Table of crystals that contain germanium with their computed density and volume per atom

For 18 crystals that contain germanium we calculated the density and volume per atom with PBEsol in VASP, and the table collects the results. Keep in mind that the mean atomic mass comes from the formula, not from the calculations.

| crystal | structure | density (g/cm³) | mean atomic mass (u) | volume per atom (Å³) |
|---|---|---|---|---|
| MnGeO3 | R3c | 5.9 | 35 | 9.94 |
| ZrGeO4 | P4/nbm | 6.1 | 38 | 10.26 |
| Si6GeC5 | R3 | 3.5 | 25 | 11.79 |
| RuGePb2O6 | I4/m | 9.6 | 68 | 11.83 |
| Co2NiPtSi2Ge2 | I4mm | 9.4 | 72 | 12.68 |
| NiRu5Si3Ge3 | Imm2 | 9.4 | 72 | 12.81 |
| Co4NiGe10 | I4/mmm | 7.7 | 68 | 14.62 |
| Pd3PtSi3Ge | Pm | 9.3 | 84 | 14.96 |
| WMoGe | P3m1 | 12.6 | 117 | 15.43 |
| Hf4AlGe | I422 | 11.7 | 136 | 19.19 |
| Si3Ge2 | R-3m | 3.6 | 46 | 21.03 |
| GePb3C2 | Cmc2_1 | 9.1 | 120 | 21.79 |
| LaPtGe | I4_1md | 10.0 | 136 | 22.41 |
| Ge3SnSe4 | Pm | 5.9 | 82 | 23.10 |
| Zn2GeSnAs4 | Ama2 | 5.4 | 78 | 23.85 |
| Ge5Sn | Imm2 | 5.4 | 80 | 24.62 |
| Ge2Bi2Se5 | Cm | 6.6 | 106 | 26.81 |
| GeSnSb4Te8 | Cm | 6.3 | 121 | 32.14 |

If you scan the volume per atom column, the top value belongs to GeSnSb4Te8 with 32.14 Å³ and the bottom value to MnGeO3 with 9.94 Å³. As a rough pattern, crystals with a larger volume per atom also tend to have a higher mean atomic mass, though not every pair follows it. Not every pair fits. For Ge5Sn the volume per atom is 24.62 Å³ and for Hf4AlGe it is 19.19 Å³, so Ge5Sn is ahead there. Its mean atomic mass, however, is lower: 80 u for Ge5Sn, 136 u for Hf4AlGe. The same thing happens with Zn2GeSnAs4 and WMoGe. Zn2GeSnAs4 has a larger volume per atom than WMoGe (23.85 Å³ versus 15.43 Å³), and still its mean atomic mass is lower, 78 u compared with 117 u. For the 4 crystals that contain tin, the volume per atom averages 25.93 Å³, compared with 16.11 Å³ for the remaining ones.